For 13 crystals that contain aluminium we have calculated the volume per atom and minimum optical phonon frequency with PET-OMat-S, using UPET 0.3.1, and the results are collected in the following table.

```
crystal    structure  volume per atom (Å³)  min. optical phonon at Γ (cm⁻¹)
TiAl2Co      Heusler                13.917                            116.8
AlIn2BN4          Pm                12.077                           −407.6
Al7Pt           R-3m                16.193                             39.3
Ti2AlCo          R3m                15.044                             85.1
Ba2TaAlO6     P4/mmm                13.238                             97.2
Sc3AlN4         C2/m                10.823                            180.1
Al3SbAs2        Imm2                25.613                             75.1
Al2B3P2N3         Cm                10.174                           −138.2
AlGaCu          R-3m                16.191                             60.9
Al2Ni5Pt        R-3m                12.030                             78.0
Ga3AlAs4        Amm2                23.747                             56.6
AlCu2Se2      I4/mmm                17.976                            −93.0
Al2SnPbO6     P4/mmm                10.778                           −189.5
```

In this set of crystals, knowing the minimum optical phonon frequency tells us little about the volume per atom. The two show no clear connection.

Negative values among the phonon frequencies above are the customary way of writing imaginary frequencies. When one appears, we conclude that the structure is not stable in this form.